# Change in volume per atom, maximum gap near the Fermi level and distance to the site's neighbours for a set of tantalum-doped crystals that contain oxygen

Each row is one of 7 tantalum-doped crystals that contain oxygen. The columns give the change in volume per atom, maximum gap near the Fermi level and distance to the site's neighbours. These are calculated values, obtained with PBEsol in the unnamed plane-wave code.

| crystal | crystal structure | defect | change in volume (%) | max. gap near the Fermi level (eV) | mean distance to neighbours (Å) |
|---|---|---|---|---|---|
| MgSnO3 | R-3 | Ta-doped, cell of 40 atoms | 0.7 | 2.739 | 2.014 |
| Ca2Sn3O8 | C2/m | Ta-doped, cell of 26 atoms | 0.7 | 2.409 | 2.010 |
| CaMoO4 | I4_1/a | Ta-doped, cell of 48 atoms | −0.1 | 3.178 | 1.867 |
| ZnSnO3 | R-3 | Ta-doped, cell of 40 atoms | 0.8 | 1.538 | 2.008 |
| Sr2Ti3O8 | C2/m | Ta-doped, cell of 26 atoms | 1.7 | 2.966 | 2.003 |
| Hf2SiGeO8 | I-4m2 | Ta-doped, cell of 48 atoms | 1.4 | 4.045 | 1.876 |
| LaSbO4 | Pbcn | Ta-doped, cell of 48 atoms | −0.2 | 3.174 | 2.001 |

The maximum gap near the Fermi level is largest for Ta-doped Hf2SiGeO8 and smallest for Ta-doped ZnSnO3. The values are 4.045 eV and 1.538 eV. In most cases, the distance to the site's neighbours is smaller where the maximum gap near the Fermi level is larger. This is a tendency, not a rule. One exception is Ta-doped MgSnO3. It has a larger maximum gap near the Fermi level than Ta-doped ZnSnO3 (2.739 eV against 1.538 eV), but its distance to the site's neighbours is larger (2.014 Å against 2.008 Å). Mean maximum gap near the Fermi level: 2.229 eV for the 3 crystals that contain tin, 3.341 eV for the others.